**Calculated density of states near the Fermi level and formation energy for crystals of space group P4/mmm**

For 11 crystals of space group P4/mmm, I give the density of states near the Fermi level and formation energy below. These are calculated values, obtained with PW91 as implemented in SIESTA.

```
crystal     DOS within 0.2 eV of the Fermi level (states/eV per atom)  formation energy (eV/atom)
CdHg3Te3Se                                                      0.524                       −0.21
CuIr                                                            1.559                        0.27
Sr2ZrNbO6                                                       0.226                       −3.18
KScNb2O6                                                        0.513                       −2.68
ZnCdPt2                                                         0.223                       −0.45
Cu2PtW                                                          1.169                        0.33
NiW                                                             0.957                        0.06
FeNi                                                            0.619                       −0.09
Sr2TiNbO6                                                       0.200                       −3.20
NaScNb2O6                                                       0.527                       −2.63
LiScNb2O6                                                       0.532                       −2.59
```

Crystals with a higher density of states near the Fermi level mostly have a higher formation energy as well, though not in every case. Compare KScNb2O6 with ZnCdPt2: KScNb2O6 has the higher density of states near the Fermi level (0.513 states/eV per atom versus 0.223 states/eV per atom), but a formation energy (−2.68 eV/atom) that is lower than that of ZnCdPt2 (−0.45 eV/atom). For CdHg3Te3Se and NaScNb2O6, a near match in density of states near the Fermi level (0.524 states/eV per atom, 0.527 states/eV per atom) comes with a clear gap in formation energy (−0.21 eV/atom, −2.63 eV/atom). A calculation like this cannot tell me whether all of these crystals can be made. Some of them are known only on paper.